The calculations covered 19 crystals of space group Amm2 that contain sulfur. They were done in the unnamed code with PBEsol. The table records the volume per atom and band gap for each.

| crystal | volume per atom (Å³) | band gap (eV) |
|---|---|---|
| Zn3CdS2O2 | 17.02 | 0.85 |
| Li12Mn4SO11 | 10.47 | 0.00 |
| Zn3CdS4 | 21.58 | 1.76 |
| Li12Au4SO11 | 11.11 | 1.48 |
| Li12Ga4SO11 | 10.73 | 1.76 |
| AgGaS2 | 18.95 | 0.00 |
| ZrHf3S8 | 19.82 | 0.59 |
| Nb6PbS16 | 22.00 | 0.00 |
| Ba4Co2Cu4Se3SO4 | 17.22 | 0.00 |
| Ag5S4NCl2 | 19.01 | 0.49 |
| Ag5PS4Cl2 | 20.52 | 1.34 |
| In8Ge2Sb4SeS | 31.49 | 0.00 |
| BaSrZn2S2O2 | 18.00 | 2.25 |
| Sr2Ni2S5O | 17.83 | 0.00 |
| AlWSeS3 | 19.33 | 0.00 |
| Zn3CdS3O | 19.22 | 0.27 |
| LiGaS2 | 18.68 | 1.83 |
| Li12Bi4SO11 | 12.45 | 0.00 |
| AlWSe3S | 21.08 | 0.00 |

The largest volume per atom belonged to In8Ge2Sb4SeS. It came to 31.49 Å³. The smallest belonged to Li12Mn4SO11, at 10.47 Å³. Volume per atom and band gap showed no clear relation in this table. By volume per atom, Zn3CdS4 and Nb6PbS16 were almost twins, with 21.58 Å³ and 22.00 Å³. By band gap they were not, with 1.76 eV and 0.00 eV. The mean volume per atom was 12.69 Å³ for the 5 crystals that contain lithium. It was 20.22 Å³ for all other crystals. Measured band gaps are usually larger than those from PBEsol.